# Calculated shear modulus, longitudinal speed of sound and transverse speed of sound for crystals of space group Cm

The table below lists the shear modulus, longitudinal speed of sound and transverse speed of sound of 15 crystals of space group Cm, calculated with rigid-ion Morse in LAMMPS 22 Jul 2025.

| crystal | shear modulus (GPa) | longitudinal speed of sound (km/s) | transverse speed of sound (km/s) |
|---|---|---|---|
| Ba2Sr2CaO5 | 37.50 | 4.76 | 2.655 |
| MnZn5O6 | 34.16 | 5.74 | 2.486 |
| Zn5CoO6 | 37.95 | 5.85 | 2.579 |
| MgCo3O4 | 32.59 | 5.92 | 2.666 |
| ZnNiO2 | 35.69 | 5.96 | 2.546 |
| MgZn6O7 | 36.78 | 6.05 | 2.622 |
| MgZnSiO4 | 30.32 | 6.44 | 2.812 |
| MgZnO2 | 34.29 | 6.48 | 2.827 |
| MgGeO3 | 58.58 | 6.99 | 3.639 |
| MgZnSi2GeO8 | 84.10 | 7.68 | 4.436 |
| Mg2SiGeO6 | 71.17 | 7.73 | 4.316 |
| Mg4Zn3O7 | 105.77 | 7.85 | 4.528 |
| MgZnSi2O6 | 81.54 | 7.96 | 4.522 |
| Sc2SiGeO7 | 70.52 | 8.24 | 4.327 |
| Mg2ZrTi3O10 | 72.17 | 8.29 | 4.375 |

Of the crystals in the table, Mg4Zn3O7 had the highest shear modulus (105.77 GPa) and MgZnSiO4 the lowest shear modulus (30.32 GPa). In most cases, the crystals with the higher shear modulus also showed the higher transverse speed of sound. An exception to this was found in Zn5CoO6 compared with MgZnSiO4: 37.95 GPa against 30.32 GPa for the shear modulus, which is higher for Zn5CoO6, but 2.579 km/s against 2.812 km/s for the transverse speed of sound, which is lower for Zn5CoO6. Averaged over the 4 crystals that contain germanium, the shear modulus was 71.09 GPa. For the remaining crystals the mean was 48.98 GPa.